The table below lists the band gap, effective electron mass, mean nearest-neighbour distance and electronic permittivity of 13 crystals that contain oxygen, calculated with PBE in VASP. The calculations do not establish that all of these crystals can be made, and a few of them exist only on paper.

```
crystal             structure  band gap (eV)  electron mass (mₑ)  mean nearest-neighbour distance (Å)  electronic relative permittivity
SiO2                   C222_1            5.5                0.55                               1.6203                              2.19
Y2SiGeO7                   Cm            4.4                0.49                               1.7952                              3.35
Y2AsPO8                 I-4m2            4.1                0.66                               1.7513                              3.43
Ca2ZrHfO6                 R3m            3.7                0.48                               2.0959                              4.28
Al3InO6                    R3            3.5                0.35                               1.9115                              3.71
Hf2N2O                 Cmc2_1            3.3                0.86                               1.9858                              4.23
Nb2AsPO10               P-4m2            3.2                1.50                               1.6630                              4.12
PbZrO3       cubic perovskite            2.3                0.28                               2.2671                              6.83
Ba4TiSn3O12             Im-3m            1.9                0.30                               2.2271                              5.12
MgHfO3                    R3m            1.9                0.40                               1.9984                              3.89
NaIO4                  I4_1/a            1.9                0.54                               1.9317                              3.11
Zr2HfSiO8               P-4m2            1.6                0.41                               1.9892                              5.37
Na2Sn2O3                 R-3m            1.5                0.31                               2.2853                              5.35
```

Of all entries, PbZrO3 has the highest electronic permittivity (6.83), while SiO2 has the lowest (2.19). In most cases, the crystal with the larger mean nearest-neighbour distance also has the higher electronic permittivity. An example that does not fit is NaIO4, whose mean nearest-neighbour distance (1.9317 Å) is larger than that of Nb2AsPO10 (1.6630 Å), although its electronic permittivity (3.11) is lower than that of Nb2AsPO10 (4.12). Averaged over the 3 crystals that contain zirconium, the electronic permittivity is 5.49. For the rest it is 3.85.